Listed here are 7 films with (10-10) faces together with their work function, density of states near the Fermi level and surface energy. The calculations used LDA as implemented in GPAW.

| crystal | crystal structure | film | work function (eV) | DOS within 0.2 eV of the Fermi level (states/eV per atom) | surface energy (J/m²) |
|---|---|---|---|---|---|
| Ru(10-10) | hcp | 7.0 Å | 5.18 | 1.38 | 3.5 |
| Hf2CN(10-10) | P-3m1 | 5.4 Å | 3.70 | 0.74 | 2.9 |
| TaVC2(10-10) | R-3m | 5.2 Å | 4.55 | 0.52 | 3.8 |
| ScRuGe(10-10) | P-62m | 17.8 Å | 4.18 | 0.50 | 2.3 |
| CuPtSn2(10-10) | P-3m1 | 14.2 Å | 4.60 | 0.40 | 1.1 |
| TaMoN2(10-10) | P-3m1 | 7.4 Å | 4.66 | 0.39 | 2.5 |
| TaGeC2(10-10) | P6_3mc | 14.1 Å | 5.00 | 0.24 | 1.9 |

The largest work function in the table belongs to Ru(10-10), at 5.18 eV, and the smallest to Hf2CN(10-10), at 3.70 eV. Across these crystals, knowing the work function says little about the density of states near the Fermi level.